# Crystals of space group Pm that contain nitrogen compared by effective electron mass and minimum direct gap

For this exercise we calculated the effective electron mass and minimum direct gap of 7 crystals of space group Pm that contain nitrogen with mBJ, using VASP, and collected the results in the table. Each crystal structure was first relaxed with PBEsol, and the calculations started from these geometries. No calculation is behind the mean atomic mass. The formula of each crystal determines it.

| crystal | electron mass (mₑ) | mean atomic mass (u) | minimum direct gap (eV) |
|---|---|---|---|
| AlGa2BN4 | 0.341 | 29.2 | 4.0 |
| Si2Ge3SnN8 | 0.357 | 36.1 | 3.5 |
| Ge5SnN8 | 0.276 | 42.4 | 2.8 |
| HfGe5N8 | 0.315 | 46.7 | 2.9 |
| Mg3Zn3W2N8 | 1.931 | 46.8 | 3.9 |
| GeSn5N8 | 0.199 | 55.6 | 1.4 |
| Hf2GeN4 | 0.487 | 69.4 | 2.4 |

Crystals with a larger minimum direct gap mostly have a lower mean atomic mass, although this is a tendency rather than a strict rule. Compare Mg3Zn3W2N8 with Ge5SnN8. Although Mg3Zn3W2N8 has the larger minimum direct gap of the two (3.9 eV against 2.8 eV), its mean atomic mass of 46.8 u is higher than the 42.4 u of Ge5SnN8.